# Films with (110) faces: calculated mean nearest-neighbour distance and surface energy

The table lists the mean nearest-neighbour distance and surface energy of 13 films with (110) faces, calculated with EAM in LAMMPS.

| crystal | crystal structure | film | mean nearest-neighbour distance (Å) | surface energy (J/m²) |
|---|---|---|---|---|
| W4Mo(110) | C2/m | 12.7 Å | 2.702 | 2.87 |
| ZrNi(110) | Cmcm | 6.3 Å | 2.584 | 2.36 |
| TiMo6(110) | C2/m | 8.6 Å | 2.685 | 2.29 |
| TiW2(110) | C2/m | 7.8 Å | 2.703 | 2.28 |
| Ni3Pt(110) | P4/mmm | 5.6 Å | 2.497 | 2.22 |
| Ta3Co2Mo(110) | Fmm2 | 4.3 Å | 2.602 | 2.13 |
| PdPt2(110) | I4/mmm | 7.8 Å | 2.686 | 2.09 |
| FeNi2(110) | I4/mmm | 7.0 Å | 2.431 | 1.88 |
| ZrTiCu2(110) | P4/mmm | 8.9 Å | 2.690 | 1.86 |
| Fe2CoNi2(110) | I4/mmm | 5.2 Å | 2.488 | 1.79 |
| Cu(110) | fcc | 18.9 Å | 2.532 | 1.48 |
| NiCu2Ag(110) | P4mm | 3.8 Å | 2.509 | 1.38 |
| Al7Cu(110) | Pmmm | 9.1 Å | 2.756 | 1.00 |

Of the crystals listed, W4Mo(110) has the highest surface energy (2.87 J/m²) and Al7Cu(110) the lowest (1.00 J/m²). In this table there is no clear relation between the mean nearest-neighbour distance and the surface energy. A similar mean nearest-neighbour distance does not guarantee a similar surface energy: Ni3Pt(110) and NiCu2Ag(110) have a mean nearest-neighbour distance of 2.497 Å and 2.509 Å, but a surface energy of 2.22 J/m² and 1.38 J/m².